**Point defects in crystals that contain carbon and their maximum gap near the Fermi level and maximum atomic spin moment**

Below you'll find maximum gap near the Fermi level and maximum atomic spin moment for 12 point defects in crystals that contain carbon. These are calculated values. I used GPAW 26.7.0 with PBE.

| crystal | crystal structure | defect | max. gap near the Fermi level (eV) | max. spin moment of an atom (μB) |
|---|---|---|---|---|
| ZrSiC2 | P3m1 | La-doped, cell of 32 atoms | 0.5 | 0.195 |
| K2CaC2O6 | R-3m | C vacancy, cell of 32 atoms | 3.3 | 0.516 |
| VSbC2 | R3m | V-on-Sb antisite, cell of 28 atoms | 0.3 | 0.526 |
| SiSnC2 | P3m1 | C interstitial, cell of 37 atoms | 0.2 | 0.230 |
| Si4SnC5 | I-4m2 | C vacancy (site 1 of 3), cell of 49 atoms | 1.1 | 0.123 |
| SiC7 | P-42m | Si vacancy, −1% biaxial strain in the (001) plane, cell of 31 atoms | 0.8 | 0.174 |
| Mg2Se3C2O3 | C2 | P-doped, cell of 30 atoms | 1.3 | 0.214 |
| TiSiC2 | P3m1 | N-doped, cell of 36 atoms | 0.6 | 0.093 |
| MnCO3 | R-3c | Fe-doped, cell of 40 atoms | 1.2 | 4.389 |
| NaLiC2 | C2 | Ba-doped, cell of 24 atoms | 2.8 | 0.053 |
| LiC | Immm | Ga-doped, cell of 32 atoms | 1.0 | 0.176 |
| GeC | wurtzite | Co-doped, cell of 48 atoms | 1.1 | 0.661 |

I see no clear link between maximum gap near the Fermi level and maximum atomic spin moment in this table. I split the table. The 3 crystals that contain oxygen average 1.9 eV in maximum gap near the Fermi level. The remaining ones average 0.9 eV. The largest maximum gap near the Fermi level in the table belongs to the C vacancy in K2CaC2O6 (3.3 eV). The smallest belongs to the C interstitial in SiSnC2 (0.2 eV).